The table lists the distance to the site's neighbours and maximum atomic spin moment of 10 yttrium-doped crystals that contain oxygen, calculated with r2SCAN in VASP.

| crystal | crystal structure | defect | mean distance to neighbours (Å) | max. spin moment of an atom (μB) |
|---|---|---|---|---|
| BaO2 | I4/mmm | Y-doped, cell of 24 atoms | 2.569 | 0.50 |
| ZrTiO4 | P2/c | Y-doped, cell of 24 atoms | 2.334 | 0.11 |
| ZrHfGe2O8 | P422 | Y-doped, cell of 48 atoms | 2.323 | 0.04 |
| ZrO2 | Pca2_1 | Y-doped, cell of 24 atoms | 2.308 | 0.37 |
| ZrHfO4 | Pban | Y-doped, cell of 24 atoms | 2.282 | 0.07 |
| HfO2 | P2_1/c | Y-doped, cell of 24 atoms | 2.270 | 0.16 |
| Zr3HfO8 | Pmm2 | Y-doped, cell of 24 atoms | 2.264 | 0.13 |
| Zr3TiO8 | I-42m | Y-doped, cell of 24 atoms | 2.249 | 0.13 |
| MgO2 | Pa-3 | Y-doped, cell of 48 atoms | 2.244 | 0.08 |
| Ta2O5 | Cmmm | Y-doped, cell of 28 atoms | 2.227 | 0.30 |

Of the crystals listed, Y-doped BaO2 has the largest maximum atomic spin moment (0.50 μB) and Y-doped ZrHfGe2O8 the smallest (0.04 μB). The values show no systematic dependence of the maximum atomic spin moment on the distance to the site's neighbours. For the 4 crystals that contain hafnium, the maximum atomic spin moment averages 0.10 μB. The remaining crystals average 0.25 μB.